The maximum shift of a host atom, outward shift of the neighbours, density of states near the Fermi level and defect formation energy of point defects in crystals that contain tantalum

The following table gives the calculated maximum shift of a host atom, outward shift of the neighbours, density of states near the Fermi level and defect formation energy of 10 point defects in crystals that contain tantalum. The calculations were carried out with PBEsol in the unnamed plane-wave code.

| crystal | crystal structure | defect | max. shift of a host atom (Å) | mean outward shift of neighbours (Å) | DOS within 0.4 eV of the Fermi level (states/eV per atom) | defect formation energy (eV) |
|---|---|---|---|---|---|---|
| Ta2NbN3 | P-62c | Ta-on-Nb antisite, cell of 36 atoms | 0.01 | -0.01 | 0.1 | 0.0 |
| HfTa2NbC4 | C2/m | Hf vacancy, cell of 31 atoms | 0.11 | 0.03 | 0.3 | 5.7 |
| TaNbP2 | Imm2 | Nb-on-Ta antisite, cell of 32 atoms | 0.00 | 0.00 | 0.3 | -0.1 |
| Ta6AlSiC4 | P-6m2 | Ta vacancy (site 3 of 3), cell of 47 atoms | 0.09 | 0.03 | 0.3 | 4.6 |
| TiTaCN | R3m | N-on-C antisite, cell of 28 atoms | 0.02 | 0.02 | 0.3 | -1.3 |
| Ta2WMoP4 | Amm2 | Ta vacancy (site 1 of 2), cell of 23 atoms | 0.10 | -0.09 | 0.4 | 3.5 |
| TiTaC | Imma | Ta vacancy, cell of 23 atoms | 0.13 | 0.00 | 0.6 | 4.3 |
| TaAlCu | Amm2 | Al vacancy (next to 2 Al, 4 Cu and 6 Ta), cell of 35 atoms | 0.17 | -0.05 | 0.7 | 3.2 |
| ZrTaCu | I4mm | Ta-on-Zr antisite, cell of 27 atoms | 0.08 | -0.03 | 0.9 | 0.3 |
| Ta8W | I4/mmm | Ta vacancy (8-fold site), cell of 26 atoms | 0.12 | -0.10 | 1.2 | 3.2 |

A tendency is seen for the density of states near the Fermi level to decrease as the outward shift of the neighbours increases: crystals with a larger outward shift of the neighbours mostly show a lower density of states near the Fermi level. Comparison of the Hf vacancy in HfTa2NbC4 with the Ta-on-Nb antisite in Ta2NbN3 shows a departure from this pattern. The outward shift of the neighbours of the Hf vacancy in HfTa2NbC4 is larger (0.03 Å compared with -0.01 Å), whereas its density of states near the Fermi level is higher (0.3 states/eV per atom compared with 0.1 states/eV per atom). The 4 crystals that contain carbon have a mean outward shift of the neighbours of 0.02 Å, while the mean for the remaining crystals is -0.05 Å. Energies are given for neutral defects. The pure elements serve as the reservoirs with which atoms are exchanged.